The table lists the volume per atom, formation energy and density of 9 crystals that contain copper, which we calculate with PBE+D3(BJ) in VASP.

```
crystal              volume per atom (Å³)  formation energy (eV/atom)  density (g/cm³)
CuCl2 (P4/mmm)                     24.974                     −0.3076            2.980
Cu2SiP2Cl2 (Fmm2)                  20.942                     −0.1888            3.263
CuBiCl4 (C2/m)                     25.418                     −0.7818            4.511
Sr2CuBr2O2 (I4/mmm)                19.458                     −2.0930            5.250
NaIn2CuI8 (P3m1)                   33.007                     −0.6731            5.582
CuScO2 (P4/mmm)                    10.414                     −1.8684            5.601
ZnCu3O4 (I4mm)                     11.804                     −0.5346            5.627
CuO2 (Cmcm)                         9.398                     −0.0277            5.628
CdCu2SnO4 (C2)                     15.275                     −0.6792            5.737
```

The volume per atom ranges from 9.398 Å³ for CuO2 to 33.007 Å³ for NaIn2CuI8. A larger volume per atom largely goes together with a lower density, though not for every pair of crystals. NaIn2CuI8 departs from this trend: its volume per atom is larger than that of Cu2SiP2Cl2 (33.007 Å³ against 20.942 Å³), yet its density is higher (5.582 g/cm³ against 3.263 g/cm³). Compared with Cu2SiP2Cl2, NaIn2CuI8 has both a larger volume per atom and heavier atoms on average (111 u against 41 u). Because density is the mean atomic mass divided by the volume per atom, the heavier atoms make NaIn2CuI8 the denser of the two. The density separates CuCl2 (2.980 g/cm³) clearly from CuBiCl4 (4.511 g/cm³), even though their values of volume per atom are nearly equal at 24.974 Å³ and 25.418 Å³. The 5 crystals that contain oxygen have a mean volume per atom of 13.270 Å³, and the others one of 26.085 Å³.